I ran r2SCAN calculations in VASP on 8 crystals of space group C2/m that contain boron, and the table below collects their densities of states near the Fermi level. Before these calculations, all structures were relaxed with PBE. Mean atomic masses come from the chemical formulas and are not part of the computed results.

| crystal | mean atomic mass (u) | DOS within 0.2 eV of the Fermi level (states/eV per atom) |
|---|---|---|
| FeMoB8 | 23.8 | 0.084 |
| FeWB8 | 32.6 | 0.090 |
| CrWB8 | 32.2 | 0.107 |
| B2AsN | 27.6 | 0.130 |
| Mg2MnB6 | 18.7 | 0.204 |
| Mg2TiB6 | 17.9 | 0.209 |
| Mg2FeB6 | 18.8 | 0.277 |
| Ir2B3 | 83.4 | 0.300 |

In this table, the mean atomic mass and the density of states near the Fermi level show no clear relation. Of all entries, Ir2B3 shows the highest density of states near the Fermi level, 0.300 states/eV per atom. At the other end is FeMoB8, with 0.084 states/eV per atom.